### Densities of crystals of space group R-3m

We calculated the densities of 8 crystals of space group R-3m. The method was LDA, and the program was the unnamed code. The mean atomic mass comes from the formula alone, not from the calculations.

```
crystal,density (g/cm³),mean atomic mass (u)
Na2Cl,1.70,27
P,3.36,31
MoS2,4.99,53
MgIn2N2,6.70,56
Mo2N,9.86,69
Ge,5.45,73
Sn,6.64,119
Pb2TeSe,8.62,155
```

The density ranges from 1.70 g/cm³ for Na2Cl to 9.86 g/cm³ for Mo2N. As a rule, the density is higher where the mean atomic mass is higher. The rule does not always hold.

MgIn2N2 and Ge are a counterexample. With 73 u against 56 u, Ge has the higher mean atomic mass. But its density is lower: 5.45 g/cm³, against 6.70 g/cm³ for MgIn2N2. Ge is less dense than MgIn2N2 because its atoms take up more room. The volume per atom is 22.14 Å³ for Ge and 13.98 Å³ for MgIn2N2. This is enough to outweigh the heavier atoms of Ge, since density is mass per atom over volume per atom. A further case does not fit either. For Sn the mean atomic mass is 119 u, and for Mo2N it is 69 u. The mean atomic mass of Sn is therefore higher. Its density, however, is lower: 6.64 g/cm³ for Sn and 9.86 g/cm³ for Mo2N. Why is Sn less dense than Mo2N when its atoms are heavier? Each atom takes up more room, 29.69 Å³ against 11.56 Å³. Density is mean atomic mass over volume per atom. The larger volume wins.